Values of formation energy and volume per atom for 18 crystals of space group C2/m are given below. They were calculated with VASP 6.6.1 at the r2SCAN level.

```
crystal    formation energy (eV/atom)  volume per atom (Å³)
ZrO2                           -3.713                  14.9
Sr2ZrHfO6                      -3.694                  13.8
TaFeO4                         -2.501                  12.8
HfTaRu2O8                      -2.329                  11.4
V3IrO8                         -2.227                  10.0
Zr5Hf2N7                       -1.997                  11.9
Hf2Ti2VN5                      -1.827                  10.3
Y2Sc3InN6                      -1.728                  12.7
Ti6C5                          -1.041                  11.1
ZrTaC2                         -0.922                  12.0
Nb2MoN3                        -0.893                  10.7
V3MoSe8                        -0.705                  20.0
Ti2NbAl9                       -0.454                  15.7
HgPb4Te5                       -0.396                  33.7
MgCd2C3N6                      -0.314                  12.4
BiSbTe3                        -0.017                  35.2
W6C5                            0.102                  11.0
Cd2HgC3N6                       0.105                  13.6
```

Knowing the volume per atom of a crystal here says little about its formation energy.